### Crystals of space group R3m: effective electron mass and minimum direct gap

Let's look at 6 crystals of space group R3m. We use VASP with rev-vdW-DF2 to calculate their effective electron mass and minimum direct gap, and the table sums them up. The geometry comes from another method: we relax each crystal structure with PBEsol before computing anything else. One column is not a calculated result: the mean atomic mass, which we read off the formula.

| crystal | electron mass (mₑ) | minimum direct gap (eV) | mean atomic mass (u) |
|---|---|---|---|
| HfTiPb2O6 | 1.2 | 2.76 | 73.7 |
| ZnPbS2 | 0.5 | 1.56 | 84.2 |
| ZnPbTe2 | 0.4 | 1.44 | 131.9 |
| ZnPbSe2 | 0.4 | 1.35 | 107.6 |
| Ga2CS | 0.3 | 1.09 | 45.9 |
| Ge2SnN4 | 0.1 | 1.00 | 45.7 |

HfTiPb2O6 has the largest minimum direct gap in the table, 2.76 eV, and Ge2SnN4 has the smallest, 1.00 eV. Minimum direct gap and effective electron mass tend to move together here: a larger minimum direct gap usually comes with a larger effective electron mass. ZnPbS2 1.56 eV, ZnPbSe2 1.35 eV, ZnPbTe2 1.44 eV: we swap one element down its group, but the minimum direct gap doesn't move in one direction all the way.